# A worked example: band gap, formation energy and density in crystals of space group P4mm that contain oxygen

Each row of the table is one of 8 crystals of space group P4mm that contain oxygen, and the columns give the band gap, formation energy and density. These values were obtained by calculation with PBEsol in VASP.

```
crystal     band gap (eV)  formation energy (eV/atom)  density (g/cm³)
BaSrHfTiO6           1.84                     -3.3525              6.9
BaNbNO2              0.96                     -2.4003              6.5
MgHfO3               1.97                     -2.9634              6.2
EuSnCl2O2            0.00                     -1.9813              6.0
SrCaNbSnO6           0.00                     -2.5597              5.3
CoPO3                0.00                     -0.6632              4.6
MgZrO3               2.24                     -2.8737              3.9
MgTiO3               2.83                     -2.8337              3.3
```

In this table, band gap and formation energy tend to pull against each other, with a larger band gap in most cases pairing with a lower formation energy. Not every pair follows this rule. MgTiO3 has a larger band gap than BaSrHfTiO6 (2.83 eV against 1.84 eV), yet its formation energy is higher: -2.8337 eV/atom against -3.3525 eV/atom.